The table lists the band gaps of 8 crystals that contain germanium, calculated with optB88-vdW in VASP 6.6.1. Structures were not relaxed with the method used here but earlier, with r2SCAN+rVV10. The mean atomic mass is not a result of the calculations. It follows directly from the formula.

```
crystal,structure,band gap (eV),mean atomic mass (u)
HfTi2GeO8,Pmm2,2.24,40
HfTa2GeO8,Pmm2,0.82,62
Ge2SeS,Pm,1.02,64
GeSnSeS,P2_1/m,0.89,76
GeSnSeS,Pm,0.74,76
Ge2Sn2TeSe2S,Pm,0.83,88
GeSnTeSe,Pm,0.48,99
ScGeSbTe4,R3m,0.00,107
```

On the whole, the mean atomic mass is lower where the band gap is larger. Compare GeSnSeS (P2_1/m) with HfTa2GeO8. The band gap of GeSnSeS (P2_1/m) is larger (0.89 eV against 0.82 eV), while its mean atomic mass is higher (76 u against 62 u). Of all the crystals listed, HfTi2GeO8 has the largest band gap (2.24 eV) and ScGeSbTe4 the smallest (0.00 eV).